We have now completed PBE+D3(BJ) calculations in CP2K 2026.2 for 8 films with (110) faces, and the table below gives the resulting electron affinity, minimum direct gap and ionisation energy for each of them. The structures used here were relaxed beforehand with PBEsol.

| crystal | crystal structure | film | electron affinity (eV) | minimum direct gap (eV) | ionisation energy (eV) |
|---|---|---|---|---|---|
| NaF(110) | rock salt | 6.6 Å | 1.369 | 4.9 | 6.251 |
| BaSrBiCl(110) | P4/mmm | 13.2 Å | 2.822 | 0.4 | 3.254 |
| LiAgTe(110) | half-Heusler | 6.9 Å | 3.533 | 1.4 | 4.370 |
| MgS(110) | rock salt | 5.5 Å | 4.241 | 0.6 | 4.745 |
| ZnSe2(110) | Pa-3 | 6.6 Å | 4.272 | 0.8 | 5.032 |
| GaP(110) | zinc blende | 13.5 Å | 4.367 | 1.7 | 5.303 |
| BAs(110) | zinc blende | 6.7 Å | 4.716 | 1.6 | 5.195 |
| BP(110) | zinc blende | 9.6 Å | 5.101 | 1.5 | 5.645 |

- Of all the entries, NaF(110) shows the highest ionisation energy, namely 6.251 eV, and BaSrBiCl(110) the lowest, namely 3.254 eV.
- The table suggests that a larger minimum direct gap goes, more often than not, with a higher ionisation energy.
- This tendency does not hold everywhere. LiAgTe(110) has a larger minimum direct gap than MgS(110) (1.4 eV against 0.6 eV), yet its ionisation energy of 4.370 eV is lower than the 4.745 eV of MgS(110).